Calculated elastic constant C13, bulk modulus, elastic constant C11 and shear modulus of crystals of the CdI2 type

The table below lists the elastic constant C13, bulk modulus, elastic constant C11 and shear modulus of 9 crystals of the CdI2 type. All values were calculated with r2SCAN+D3(BJ) using GPAW.

| crystal | C13 (GPa) | bulk modulus (GPa) | C11 (GPa) | shear modulus (GPa) |
|---|---|---|---|---|
| SnSe2 | 13 | 32.77 | 112 | 20 |
| TiSe2 | 15 | 39.17 | 122 | 27 |
| ZrSe2 | 9 | 35.25 | 119 | 25 |
| MgCl2 | 9 | 25.37 | 79 | 15 |
| PtSe2 | 31 | 47.45 | 184 | 32 |
| HfTe2 | 9 | 27.11 | 82 | 21 |
| ZrS2 | 9 | 39.30 | 145 | 27 |
| ZrTe2 | 11 | 27.62 | 76 | 21 |
| PtS2 | 27 | 50.78 | 214 | 38 |

There is a tendency in the table for the elastic constant C11 to be higher where the bulk modulus is higher. ZrTe2 and MgCl2 are one example that goes against this tendency. ZrTe2 has the higher bulk modulus (27.62 GPa against 25.37 GPa), but its elastic constant C11 is lower: 76 GPa against 79 GPa.